Calculated ionisation energy, band gap and electron affinity of 7 films with (010) faces are collected in the table. All values were obtained with vdW-DF-C09 in SIESTA. Prior to these calculations, the structures were relaxed with PBEsol.

```
crystal         crystal structure    film  ionisation energy (eV)  band gap (eV)  electron affinity (eV)
TaNbO5(010)                    Cm   3.8 Å                    6.55            2.6                    3.91
KCSN(010)                    Pbcm   9.9 Å                    5.78            4.2                    1.57
Li4TaAlO6(010)               Amm2  10.3 Å                    5.19            3.2                    1.99
GaIn2As3(010)                  Cc   6.3 Å                    4.99            0.3                    4.66
AlInCu2O4(010)               C2/m   6.1 Å                    4.96            0.5                    4.42
GaIn2AsP2(010)               Imm2  12.3 Å                    4.88            1.0                    3.87
Bi4PClO4(010)                C2/m   3.8 Å                    4.24            0.9                    3.35
```

The largest electron affinity in the set belongs to GaIn2As3(010), at 4.66 eV, while KCSN(010) has the smallest electron affinity, at 1.57 eV. Where the band gap is larger, the electron affinity is usually smaller.

Compared with Bi4PClO4(010), TaNbO5(010) has a larger band gap (2.6 eV against 0.9 eV) but a larger electron affinity (3.91 eV against 3.35 eV), contrary to the trend. For the 3 crystals that contain indium, the mean electron affinity is 4.32 eV. The remaining crystals average 2.71 eV.